Survey of crystals that contain scandium: volume per atom, net spin moment per atom and formation energy

Below are 14 crystals that contain scandium with their volume per atom, net spin moment per atom and formation energy. Every value comes from a PBE+U calculation in VASP.

| crystal | volume per atom (Å³) | net moment per atom (μB) | formation energy (eV/atom) |
|---|---|---|---|
| EuSc2PtSi3 (Pnma) | 19.01 | 1.045 | −0.85 |
| ScNi2BiO6 (C2) | 11.41 | 0.001 | −1.84 |
| ScMn5Fe2O12 (C2/m) | 10.52 | 1.500 | −2.04 |
| ScMnAgO4 (Pmc2_1) | 11.41 | 0.429 | −2.20 |
| ScFe2O4 (I4_1/a) | 10.84 | 0.000 | −2.22 |
| Sc2Cr4O9 (Pbam) | 11.79 | 0.000 | −2.66 |
| ScNbMn2O6 (R3) | 12.05 | 0.000 | −2.88 |
| Sr2ScFeO5 (Ima2) | 14.74 | 0.000 | −3.02 |
| Sr3ScVO6 (C2/c) | 14.11 | 0.182 | −3.22 |
| ScVO2F2 (C2/c) | 13.68 | 0.333 | −3.33 |
| Eu2Sc2O5 (Ima2) | 15.20 | 1.556 | −3.56 |
| EuSc2O4 (Pnma) | 12.75 | 1.000 | −3.73 |
| RbSc2VF10 (Pmma) | 14.69 | 0.000 | −3.83 |
| GdScO3 (Pnma) | 12.84 | 1.400 | −3.91 |

A mean net spin moment per atom of 1.200 μB holds for the 3 crystals that contain europium, against 0.350 μB for the rest. For these crystals, the volume per atom and the net spin moment per atom appear unrelated.